## Band gaps of crystals of four elements

Band gaps were calculated for 7 crystals of four elements with PBE in VASP and are collected below. Geometry from a prior relaxation with PBEsol. The mean atomic mass column comes from the formula, not from the calculations.

| crystal | structure | band gap (eV) | mean atomic mass (u) |
|---|---|---|---|
| LuV4AgO12 | P-1 | 1.45 | 37.70 |
| La2ScAlO6 | P4/mmm | 2.94 | 44.58 |
| Ba2TiSnO6 | P4/mmm | 1.87 | 53.72 |
| TiFePb2O6 | P4/mmm | 0.00 | 61.41 |
| AlGa2SbAs2 | Pmn2_1 | 0.54 | 73.01 |
| Ti3Ga2Pt3B | Amm2 | 0.00 | 97.68 |
| Mn2FePd4Pt | Pmm2 | 0.00 | 98.31 |

Crystals with a larger band gap mostly have a lower mean atomic mass. La2ScAlO6 vs LuV4AgO12: the band gap of La2ScAlO6 is larger (2.94 eV vs 1.45 eV), its mean atomic mass higher (44.58 u vs 37.70 u). Contrary to the trend. Averaged over the 4 crystals that contain oxygen, the band gap is 1.56 eV. Over the rest it is 0.18 eV.

The results do not establish that all these crystals can be prepared. Several may exist only on paper.